For 8 crystals of space group P-6m2 that contain rhodium, the maximum zone-centre phonon frequency without LO shift, minimum optical phonon frequency and volume per atom were computed with PET-OMAD-S in UPET 0.3.1, and the results appear in the table.

| crystal | max. phonon at Γ, no LO shift (cm⁻¹) | min. optical phonon at Γ (cm⁻¹) | volume per atom (Å³) |
|---|---|---|---|
| Pt6RhIr | 201 | 48.59 | 14.75 |
| Ag6RhIr | 210 | 80.21 | 15.86 |
| PtRh3 | 245 | 69.07 | 13.88 |
| CuRh3 | 253 | 98.98 | 13.07 |
| Cu6RhIr | 264 | 64.04 | 12.03 |
| NiRh3 | 269 | 102.69 | 12.81 |
| Al3Rh | 348 | 115.48 | 15.20 |
| Al6RhIr | 414 | 103.26 | 14.26 |

There was no obvious pattern connecting the volume per atom to the maximum zone-centre phonon frequency without LO shift in this set. At one end of the range was Ag6RhIr, with a volume per atom of 15.86 Å³. At the other was Cu6RhIr, with 12.03 Å³.